This page lists the ionisation energy and minimum direct gap of 11 films with (010) faces. I calculated all values with PBE in GPAW 26.7.0.

| crystal | crystal structure | film | ionisation energy (eV) | minimum direct gap (eV) |
|---|---|---|---|---|
| Al2GaSbAs2(010) | Cm | 6.3 Å | 5.1 | 0.57 |
| TiSiO4(010) | Pmn2_1 | 9.0 Å | 7.6 | 3.11 |
| SiGe2C3(010) | Cm | 9.6 Å | 4.6 | 0.39 |
| MgTi2O5(010) | Cmcm | 9.8 Å | 7.6 | 2.64 |
| Mg4Te3Se(010) | Cm | 6.8 Å | 5.8 | 2.60 |
| TiO2(010) | Pbca | 9.3 Å | 7.9 | 2.64 |
| SnSiO4(010) | – | 10 Å, O at the surface | 7.0 | 1.30 |
| LuSc2N3(010) | Immm | 4.6 Å | 3.1 | 0.49 |
| ZrTiS4(010) | P2_1/m | 3.7 Å | 6.3 | 1.55 |
| Al3AsP2(010) | Imm2 | 17.6 Å | 5.5 | 1.59 |
| MgV2O6(010) | C2/m | 3.5 Å | 7.4 | 2.48 |

Crystals with a higher ionisation energy mostly have a larger minimum direct gap as well, though not in every case. SnSiO4(010) does not fit the trend. Compared with Mg4Te3Se(010), its ionisation energy is higher (7.0 eV against 5.8 eV), while its minimum direct gap is smaller (1.30 eV against 2.60 eV). The highest ionisation energy in the table belongs to TiO2(010) (7.9 eV), the lowest to LuSc2N3(010) (3.1 eV).